Summary of computed minimum direct gap and surface energy for films that contain carbon

Calculations with r2SCAN, carried out in the unnamed plane-wave code, gave the minimum direct gap and surface energy of 9 films that contain carbon shown in the table.

| crystal | crystal structure | film | minimum direct gap (eV) | surface energy (J/m²) |
|---|---|---|---|---|
| CO2(001) | P4_12_12 | 9.9 Å | 6.44 | −0.5 |
| CsCSN(100) | Pnma | 12.3 Å | 4.88 | 0.1 |
| CsCN(010) | Amm2 | 8.6 Å | 5.39 | 0.2 |
| K4HfCS6(010) | Imm2 | 17.0 Å | 2.01 | 0.3 |
| K2PtC2(11-20) | P-3m1 | 5.2 Å | 1.12 | 0.3 |
| CaC2(001) | I4/mmm | 15.8 Å | 1.90 | 0.7 |
| Mg2C(111) | antifluorite | 12.5 Å | 1.00 | 1.0 |
| YCN(010) | C2/m | 9.3 Å | 0.54 | 1.3 |
| Al4C3(11-20) | R-3m | 5.0 Å | 0.65 | 2.1 |

The highest surface energy in the set belonged to Al4C3(11-20), at 2.1 J/m², while CO2(001) had the lowest surface energy, at −0.5 J/m². A tendency was seen for the surface energy to be lower in crystals with a larger minimum direct gap. The trend was broken by CsCN(010) and CsCSN(100): although the minimum direct gap was larger for CsCN(010) (5.39 eV) than for CsCSN(100) (4.88 eV), the surface energy of CsCN(010) was higher, at 0.2 J/m² against 0.1 J/m².